## Calculated values of band gap and effective electron mass for crystals of space group C2

The following table contains calculated band gap and effective electron mass for 6 crystals of space group C2. The calculations were done with PBEsol+D3(BJ) in GPAW. I took the geometries from a prior relaxation with PBE. Note on the mean atomic mass: it follows from the formula and does not depend on the calculations.

| crystal | band gap (eV) | electron mass (mₑ) | mean atomic mass (u) |
|---|---|---|---|
| Al2In2SbAs2P | 0.5 | 0.05 | 73.27 |
| Na2AlGaSi4O12 | 4.5 | 0.44 | 22.35 |
| SiSn2CO8 | 2.4 | 0.62 | 33.79 |
| SnSiO4 | 2.9 | 1.09 | 35.13 |
| Au2BiAsO8 | 1.1 | 1.46 | 67.15 |
| Au2AsPO8 | 1.6 | 2.95 | 52.32 |

Au2AsPO8 has the largest effective electron mass in the table, at 2.95 mₑ, while the smallest effective electron mass, 0.05 mₑ, belongs to Al2In2SbAs2P. For these crystals, knowing the mean atomic mass says little about the effective electron mass. Measured band gaps are usually larger than those obtained with PBEsol+D3(BJ).